# Calculated density of states near the Fermi level and energy above the bulk of sheets that contain niobium

The table lists the density of states near the Fermi level and energy above the bulk of 16 sheets that contain niobium, all calculated with PBE+D3(BJ) in GPAW.

| crystal | form | DOS within 0.2 eV of the Fermi level (states/eV per atom) | energy above the bulk (J/m²) |
|---|---|---|---|
| Nb3Cl8 | 2 layers | 0.470 | 0.3 |
| NbSn2Se2S4 | single layer | 0.215 | 0.4 |
| NbSnSe2S2 | single layer | 0.437 | 0.4 |
| TaNbS2O2 | 2 layers | 0.406 | 0.5 |
| NbSeO | single layer | 1.217 | 0.5 |
| TaNbPdS6 | single layer | 0.159 | 0.5 |
| Nb2SnS6 | single layer | 0.238 | 0.5 |
| NbSbTe4 | single layer | 0.548 | 0.5 |
| Nb2PdSe3S3 | single layer | 0.182 | 0.5 |
| NbBrN | 3 layers | 1.159 | 0.5 |
| Nb3Se2S4 | single layer | 0.870 | 0.6 |
| ScNbSe4 | 2 layers | 0.172 | 0.6 |
| NbMoSe2S2 | 2 layers | 0.452 | 0.6 |
| NbW2Se2S4 | 2 layers | 0.401 | 0.6 |
| NbW3Se4S4 | single layer | 0.427 | 0.7 |
| Nb5S8 | 2 layers | 0.337 | 0.7 |

Of all entries, NbSeO shows the highest density of states near the Fermi level and TaNbPdS6 the lowest, with 1.217 states/eV per atom and 0.159 states/eV per atom respectively. Between the energy above the bulk and the density of states near the Fermi level, no clear relation can be seen in these results. Of the entries, 11 contain sulfur, and their mean density of states near the Fermi level is 0.375 states/eV per atom, compared with 0.713 states/eV per atom for the remaining crystals.